## Table of volume per atom, minimum direct gap and elastic constant C12 for crystals that contain boron

Listed below are 6 crystals that contain boron with their volume per atom, minimum direct gap and elastic constant C12. These are calculated values, obtained with rev-vdW-DF2 in Quantum ESPRESSO.

```
crystal    structure  volume per atom (Å³)  minimum direct gap (eV)  C12 (GPa)
BN               R3m                  8.87                      4.7     201.08
BN       zinc blende                  5.93                      8.9     172.03
BN          wurtzite                  5.95                      8.3     131.87
BP             P-6m2                 16.08                      0.8     110.55
BP               R3m                 16.07                      0.9     107.83
BSb            P-6m2                 23.05                      0.3      80.23
```

Crystals with a larger volume per atom tend, on the whole, to have a lower elastic constant C12. An exception can be seen in BN (R3m), whose volume per atom (8.87 Å³) is larger than that of BN (zinc blende) (5.93 Å³), while its elastic constant C12 (201.08 GPa) is higher than that of BN (zinc blende) (172.03 GPa). The mean elastic constant C12 is 168.33 GPa for the 3 crystals that contain nitrogen, against 99.54 GPa for the rest.